### Computed density, density of states near the Fermi level and mean nearest-neighbour distance of crystals of space group Pmm2

The following table reports calculated values of the density, density of states near the Fermi level and mean nearest-neighbour distance for 13 crystals of space group Pmm2, obtained at the PBEsol level in SIESTA 5.4.2.

```
crystal	density (g/cm³)	DOS within 0.2 eV of the Fermi level (states/eV per atom)	mean nearest-neighbour distance (Å)
GaCu6Si	8.422	0.267	2.526
HfNbW2Si4	10.025	0.385	2.581
Sr2Mn2SiGe	4.472	0.771	2.746
CuAg2Pd3Sn2	10.660	0.381	2.792
Ag3Pt3SnSb	13.682	0.423	2.837
AlGa3Sb3N	5.478	0.139	2.421
GaCu6Ge	8.921	0.279	2.563
Mn2FeNi4Pt	10.756	1.166	2.491
Ti3TaSi3Ge	6.679	0.603	2.579
HfTi3Si4	6.025	0.536	2.626
LiNb2AlO6	4.612	0.423	1.866
AgAu2Sn	14.044	0.274	2.912
TaNbPtRu5	13.978	0.921	2.719
```

Of the crystals in the table, Mn2FeNi4Pt has the highest density of states near the Fermi level, at 1.166 states/eV per atom, while AlGa3Sb3N has the lowest, at 0.139 states/eV per atom. No consistent connection between the mean nearest-neighbour distance and the density of states near the Fermi level emerges from these data.